Computed mean nearest-neighbour distance and c-axis product of resistivity and mean free path of crystals of space group R-3m

We calculated mean nearest-neighbour distance and c-axis product of resistivity and mean free path for 10 crystals of space group R-3m with r2SCAN in the unnamed plane-wave code, and the results are collected in the table below.

| crystal | mean nearest-neighbour distance (Å) | c-axis product of resistivity and mean free path (×10⁻¹⁶ Ω m²) |
|---|---|---|
| W4Mo | 2.740 | 8.4 |
| Ru | 2.625 | 8.8 |
| Au | 2.890 | 9.1 |
| NbW4 | 2.750 | 9.1 |
| Ti2Mo3 | 2.675 | 10.2 |
| ScHfN2 | 2.248 | 10.3 |
| TiTaGe2 | 2.590 | 13.3 |
| Ti2AlN | 2.269 | 14.8 |
| Ti2GaC | 2.286 | 40.2 |
| Hf2AlC | 2.446 | 65.9 |

Sorting by mean nearest-neighbour distance mostly sorts by c-axis product of resistivity and mean free path in reverse: crystals with a larger mean nearest-neighbour distance generally show a smaller c-axis product of resistivity and mean free path. The trend breaks for Hf2AlC and ScHfN2. With 2.446 Å against 2.248 Å, the mean nearest-neighbour distance of Hf2AlC is larger, while its c-axis product of resistivity and mean free path of 65.9 ×10⁻¹⁶ Ω m² is larger than the 10.3 ×10⁻¹⁶ Ω m² of ScHfN2.

Of all the crystals listed, Au has the largest mean nearest-neighbour distance (2.890 Å) and ScHfN2 the smallest (2.248 Å). The mean nearest-neighbour distance hardly differs between Ti2AlN (2.269 Å) and Ti2GaC (2.286 Å), while the c-axis product of resistivity and mean free path clearly does (14.8 ×10⁻¹⁶ Ω m² and 40.2 ×10⁻¹⁶ Ω m²).